For 11 crystals that contain lutetium, the volume per atom and density shown below come from calculations with PBE, run in VASP 6.6.1. Unlike the other columns, the mean atomic mass needs no calculation, since the formula alone fixes it.

| crystal | volume per atom (Å³) | mean atomic mass (u) | density (g/cm³) |
|---|---|---|---|
| LuTa2 (P4/nmm) | 23.53 | 179.0 | 12.63 |
| LuTa2 (P6/mmm) | 21.69 | 179.0 | 13.70 |
| Lu5Ta3 (P4/mmm) | 23.60 | 177.2 | 12.47 |
| Lu4Pd (Pm-3m) | 30.47 | 161.3 | 8.79 |
| LuHf4O (F-43m) | 23.42 | 150.8 | 10.69 |
| Rb3LuTe4 (Pm-3m) | 40.70 | 117.7 | 4.80 |
| Cs3LuO3 (Pm-3m) | 24.96 | 88.8 | 5.91 |
| LuY3Cl2 (P6/mmm) | 26.72 | 85.4 | 5.31 |
| LuSi2Ge3 (P6/mmm) | 33.88 | 74.8 | 3.67 |
| LuTi3F (Pm-3m) | 17.08 | 67.5 | 6.56 |
| LuF4 (Pm-3m) | 12.61 | 50.2 | 6.61 |

- Where the density is higher, the mean atomic mass is mostly higher too.
- LuF4 and Rb3LuTe4 go against this tendency. LuF4 has the higher density (6.61 g/cm³ against 4.80 g/cm³), yet its mean atomic mass is lower than that of Rb3LuTe4: 50.2 u compared with 117.7 u.
- Roomier packing explains it. In Rb3LuTe4 the volume per atom is 40.70 Å³, while in LuF4 it is 12.61 Å³, so Rb3LuTe4 ends up less dense despite its heavier atoms.
- Split the table in two. The 3 crystals that contain tantalum average 12.93 g/cm³ in density, the remainder 6.54 g/cm³.